**Calculated minimum direct gap and effective hole mass of crystals of space group Cm**

The minimum direct gap and effective hole mass given below for 10 crystals of space group Cm were obtained from SCAN calculations performed with VASP 6.6.1. Structural relaxation had been carried out with r2SCAN before the present calculations. The mean atomic mass is fixed by the chemical formula and is therefore not a result of the calculations.

```
crystal,minimum direct gap (eV),hole mass (mₑ),mean atomic mass (u)
B6AsN5,1.5,0.3,17.48
Al3BN4,4.1,0.8,18.47
Sc3Al3Ga2N8,2.0,0.5,29.21
Mg2SeS,3.6,0.8,39.91
Zn2SeS,2.1,0.4,60.45
Ti2SnPb3O9,3.0,0.7,65.34
Zn2Cd3HgS6,1.3,0.4,71.75
Al3InSb3As,0.6,0.2,79.50
Cd7Te5SeS,0.8,0.2,109.71
Cd5HgTe6,0.6,0.1,127.35
```

The minimum direct gap and the effective hole mass are positively correlated in this set, in that a larger minimum direct gap usually goes together with a larger effective hole mass. B6AsN5 and Zn2Cd3HgS6 depart from this trend: B6AsN5 has the larger minimum direct gap (1.5 eV against 1.3 eV), yet its effective hole mass is smaller (0.3 mₑ against 0.4 mₑ). The 3 crystals that contain cadmium have a mean effective hole mass of 0.2 mₑ, compared with 0.5 mₑ for the remainder.